Table of bulk modulus and volume per atom for crystals that contain selenium

All entries in the table come from PBEsol calculations in VASP and give the bulk modulus and volume per atom of 17 crystals that contain selenium.

\begin{tabular}{lrrr}
\hline
crystal & structure & bulk modulus (GPa) & volume per atom (Å³) \\
\hline
Cd2TeSe & P-4m2 & 46 & 31.15 \\
InCd2AgSe4 & I-42m & 53 & 27.77 \\
BeSe & zinc blende & 80 & 16.92 \\
ScSe & NiAs type & 91 & 19.93 \\
Ni3Se2 & R32 & 125 & 14.53 \\
MgZn3Te2Se2 & P3m1 & 51 & 26.22 \\
AlCdAsSe & R3m & 62 & 25.18 \\
Mg2Zn2Te3Se & Pm & 44 & 28.96 \\
GaAgHg2Se3S & Cm & 56 & 25.67 \\
ZnCd3Se4 & Pm & 54 & 26.68 \\
Mg2TeSe & R3m & 41 & 29.60 \\
Mg2CdTe2Se & P3m1 & 41 & 31.16 \\
Cd5Te4Se & I-4 & 43 & 32.93 \\
Al2SeS & Pmn2\_1 & 32 & 24.24 \\
Cd2SeS & Cm & 56 & 26.48 \\
Y4SeS3 & Pm-3m & 99 & 21.02 \\
SnSe2 & Pbca & 30 & 28.30 \\
\hline
\end{tabular}

Values of bulk modulus range from 30 GPa for SnSe2 to 125 GPa for Ni3Se2. Across the table, a higher bulk modulus generally occurs with a smaller volume per atom. Compared with Al2SeS, InCd2AgSe4 has a higher bulk modulus (53 GPa versus 32 GPa) and yet a larger volume per atom (27.77 Å³ versus 24.24 Å³). Grouping the crystals by whether they contain tellurium gives a mean bulk modulus of 44 GPa for the 6 that do and 67 GPa for the others.